The table lists net spin moments per atom for 8 crystals of the CdI2 type that contain cobalt, calculated with r2SCAN in VASP. Geometries come from an earlier relaxation with PBEsol. Only the mean atomic mass is not computed here. It is derived from the formula.

| crystal | net moment per atom (μB) | mean atomic mass (u) |
|---|---|---|
| CoNi2 | 1.061 | 58.8 |
| CoIr2 | 0.613 | 147.8 |
| CoCu2 | 0.578 | 62.0 |
| Co2Ni | 1.409 | 58.9 |
| Co2Cu | 1.167 | 60.5 |
| Al2Co | 0.268 | 37.6 |
| FeCo2 | 2.072 | 57.9 |
| CoRu2 | 0.724 | 87.0 |

Knowing the mean atomic mass of a crystal here says little about its net spin moment per atom. CoNi2 and FeCo2 have nearly the same mean atomic mass (58.8 u and 57.9 u), but their net spin moment per atom differs clearly: 1.061 μB against 2.072 μB. FeCo2 has the largest net spin moment per atom (2.072 μB), Al2Co the smallest (0.268 μB).